Calculated minimum direct gaps for crystals of space group Pca2_1

We calculated the minimum direct gaps of 6 crystals of space group Pca2_1 with HSE06, using VASP, and collect the values below. Structures used here come from earlier relaxations with r2SCAN. The mean atomic mass column is computed from the chemical formula alone.

```
crystal  minimum direct gap (eV)  mean atomic mass (u)
TiS2                        1.25                  37.3
ZrO2                        5.65                  41.1
ZrS2                        2.03                  51.8
HfO2                        6.25                  70.2
HfS2                        2.31                  80.9
ZrSe2                       1.58                  83.1
```

HfO2 reaches the largest minimum direct gap in the table (6.25 eV), while TiS2 has the smallest (1.25 eV). Knowing the minimum direct gap of a crystal here says little about its mean atomic mass.